I ran PET-OMat-S calculations in UPET on 9 point defects in crystals that contain barium, and the table below collects their substitution energy, change in volume per atom and distance to the site's neighbours.

```
crystal       crystal structure                                                               defect  substitution energy (eV)  change in volume (%)  mean distance to neighbours (Å)
Ba3Al3Ga2              P6_3/mmc                                           La-doped, cell of 32 atoms                     −0.50                −2.014                           3.5428
BaAl4                    I4/mmm  Ge-doped, +1.5% biaxial strain in the (001) plane, cell of 25 atoms                     −0.26                −0.349                           2.7159
Ba2MgAs2                 Cmc2_1                                           Sr-doped, cell of 30 atoms                     −0.12                −1.005                           3.3047
Ba2NaCu2AgO4                P-1                                           Zn-doped, cell of 30 atoms                     −0.05                 1.885                           1.7968
BaNa2S2                   P-3m1                                           Se-doped, cell of 30 atoms                      0.09                 0.976                           3.0785
BaMn2As2                 I4/mmm                                            Y-doped, cell of 25 atoms                      0.46                −3.050                           3.5991
BaSrPt2As2                P-3m1                                            K-doped, cell of 24 atoms                      1.69                −0.151                           3.5172
BaCu2O2                I4_1/amd                                           Cs-doped, cell of 30 atoms                      2.40                 2.206                           3.0961
BaCaTi2O6                  Amm2                                           Cs-doped, cell of 40 atoms                      4.59                 1.384                           2.9665
```

Crystals with a larger change in volume per atom mostly have a smaller distance to the site's neighbours, though not in every case. I note an exception in Cs-doped BaCu2O2 and Ge-doped BaAl4. The change in volume per atom is 2.206 % for Cs-doped BaCu2O2 and −0.349 % for Ge-doped BaAl4, and the distance to the site's neighbours is 3.0961 Å and 2.7159 Å, so the distance to the site's neighbours of Cs-doped BaCu2O2 is larger. Mean distance to the site's neighbours: 2.6198 Å for the 3 crystals that contain oxygen, 3.2930 Å for all others. Of all entries, Y-doped BaMn2As2 shows the largest distance to the site's neighbours, 3.5991 Å. At the other end is Zn-doped Ba2NaCu2AgO4, with 1.7968 Å.

Defect energies are for neutral defects, with atoms exchanged with the pure elements.